**Results for crystals that contain sodium: density and band gap**

The table lists the density and band gap of 8 crystals that contain sodium, calculated with PBE+D3(BJ) in GPAW. The mean atomic mass comes from the formula, not from the calculations.

```
crystal             density (g/cm³)  band gap (eV)  mean atomic mass (u)
NaAlSi (P4/nmm)               2.164          0.000                  26.0
NaCl (rock salt)              2.239          5.250                  29.2
Na4Cl3F (Pm-3m)               2.276          5.225                  27.2
Na4ClF3 (Pm-3m)               2.514          5.708                  23.1
Na2LiF3 (Immm)                2.762          6.795                  18.3
NaF (rock salt)               2.819          6.360                  21.0
Na2ZnSiSe4 (P-3m1)            3.923          0.000                  56.9
NaSbI2Cl2 (P3m1)              4.232          1.424                  78.2
```

For the 4 crystals that contain fluorine, the band gap averages 6.022 eV. The remaining crystals average 1.668 eV. A higher mean atomic mass mostly goes with a smaller band gap. A counterexample is NaCl, whose mean atomic mass of 29.2 u is higher than the 26.0 u of NaAlSi, while its band gap, 5.250 eV, is larger than the 0.000 eV found for NaAlSi.